### Calculated Young's modulus, lattice parameter a and elastic constant C11 for crystals with the spinel structure

We calculated the Young's modulus, lattice parameter a and elastic constant C11 for 12 crystals with the spinel structure, using MACE-MPA-0 in MACE, and collected the results in the table that follows.

| crystal | Young's modulus (GPa) | a (Å) | C11 (GPa) |
|---|---|---|---|
| CaFe2Se4 | 38.0 | 10.757 | 60.9 |
| CaNi2Se4 | 27.6 | 10.824 | 63.3 |
| Lu2ZnS4 | 78.4 | 10.834 | 100.2 |
| In2CuO4 | 109.9 | 9.041 | 150.8 |
| Cd2SnO4 | 92.4 | 9.308 | 152.3 |
| In2CdO4 | 117.3 | 9.320 | 162.1 |
| Ga2CuO4 | 134.3 | 8.435 | 186.0 |
| ZnIn2O4 | 150.2 | 9.046 | 193.1 |
| MgCr2O4 | 161.0 | 8.471 | 219.0 |
| Al2CuO4 | 185.0 | 8.171 | 241.0 |
| MgAl2O4 | 252.6 | 8.159 | 264.7 |
| Ge2SiN4 | 454.9 | 8.129 | 403.5 |

Looking across the table, a higher elastic constant C11 tends to come with a higher Young's modulus. An exception is CaNi2Se4: its elastic constant C11 is higher than that of CaFe2Se4 (63.3 GPa against 60.9 GPa), yet its Young's modulus is lower (27.6 GPa against 38.0 GPa). Take Al2CuO4 185.0 GPa, Ga2CuO4 134.3 GPa, In2CuO4 109.9 GPa: only one element changes, down its group, and the Young's modulus drops steadily along the way.